Calculated volume per atom and effective electron mass of crystals that contain potassium

The table below gives volume per atom and effective electron mass for 9 crystals that contain potassium. All values were obtained from PBEsol calculations carried out in GPAW 26.7.0.

```
crystal	volume per atom (Å³)	electron mass (mₑ)
KCdCO3F (P-6m2)	13.8	0.4
KNaBeF4 (P6_3)	15.4	0.6
K3NaSe2O6 (P-3)	17.1	1.4
KNaLi2Te2 (Pmma)	27.0	0.2
K3BrO (Pm-3m)	27.5	0.3
K3TeF (Pm-3m)	28.3	0.3
K2Mg2SbAs (Imma)	28.8	0.1
K4Mg4Sb3As (I4mm)	29.9	0.2
K3Sb (Fm-3m)	36.6	0.1
```

The volume per atom and the effective electron mass broadly move in opposite directions: a larger volume per atom usually goes with a smaller effective electron mass. K3NaSe2O6 runs against this trend. Its volume per atom is larger than that of KCdCO3F (17.1 Å³ against 13.8 Å³), yet its effective electron mass is larger (1.4 mₑ against 0.4 mₑ). Taking only the 3 crystals that contain sodium, the mean effective electron mass comes to 0.7 mₑ. Over all other entries it is 0.2 mₑ.